## Density of states near the Fermi level and Fermi velocity across crystals of space group P4/mmm

Below are density of states near the Fermi level and Fermi velocity of 10 crystals of space group P4/mmm. None of the values is measured. They were computed in FLEUR MaX-R8.1 with LDA. Structure relaxation used a different method: PBEsol. Unlike the other columns, the mean atomic mass is taken from the formula.

| crystal | DOS within 0.2 eV of the Fermi level (states/eV per atom) | mean atomic mass (u) | mean Fermi velocity (×10⁵ m/s) |
|---|---|---|---|
| Li2InSb | 0.3 | 62.62 | 10.27 |
| Al2CuRh | 0.3 | 55.10 | 7.19 |
| NbRhIr2 | 0.4 | 145.06 | 6.13 |
| AuSn | 0.4 | 157.84 | 11.96 |
| Li3Sb | 0.5 | 35.65 | 5.43 |
| MgNbC2 | 0.5 | 35.31 | 4.62 |
| TiRu2Mo | 0.8 | 86.49 | 4.37 |
| RuMo | 1.0 | 98.51 | 6.14 |
| NiRu | 1.3 | 79.88 | 3.88 |
| Co2NiCu | 1.4 | 60.03 | 2.41 |

The trend is negative. A higher Fermi velocity usually comes with a lower density of states near the Fermi level. Not every pair fits. For RuMo, the Fermi velocity is 6.14 ×10⁵ m/s, higher than the 4.62 ×10⁵ m/s of MgNbC2. Its density of states near the Fermi level of 1.0 states/eV per atom is higher than the 0.5 states/eV per atom of MgNbC2. One more case is AuSn against Al2CuRh. For Fermi velocity, AuSn has 11.96 ×10⁵ m/s and Al2CuRh has 7.19 ×10⁵ m/s. For density of states near the Fermi level, AuSn has 0.4 states/eV per atom and Al2CuRh has 0.3 states/eV per atom. AuSn thus combines the higher Fermi velocity with the higher density of states near the Fermi level. Of the crystals listed, 3 contain ruthenium. On average, their density of states near the Fermi level is 1.0 states/eV per atom. For the others it is 0.5 states/eV per atom.